Below are 10 films that contain aluminium. For each, the ionisation energy and electron affinity were calculated. The calculations used HSE06@PBE in GPAW. Before these calculations, the structures had been relaxed with PBE.

| crystal | crystal structure | film | ionisation energy (eV) | electron affinity (eV) |
|---|---|---|---|---|
| RbAlO2(010) | Pna2_1 | 8.0 Å | 5.881 | 1.5 |
| YAl3N4(010) | Cm | 4.9 Å | 5.152 | 2.5 |
| Al2O3(11-20) | R-3c | 7.2 Å | 8.286 | 3.4 |
| Al4As3P(010) | Cm | 4.0 Å | 6.168 | 3.4 |
| Li3Al2GaO6(10-10) | P31m | 9.3 Å | 7.233 | 3.5 |
| AlGa2Sb3(100) | Imm2 | 8.8 Å | 4.923 | 3.7 |
| AlSb(110) | zinc blende | 17.6 Å | 5.134 | 3.9 |
| GaAlP2(100) | P-4m2 | 17.5 Å | 5.962 | 4.1 |
| AlAuO2(10-10) | P6_3/mmc | 7.6 Å | 5.306 | 4.2 |
| AlInO3(010) | Cc | 9.2 Å | 7.932 | 4.3 |

The electron affinity and the ionisation energy are not clearly related here. Split the table in two. The 5 crystals that contain oxygen average 6.928 eV in ionisation energy. The others average 5.468 eV.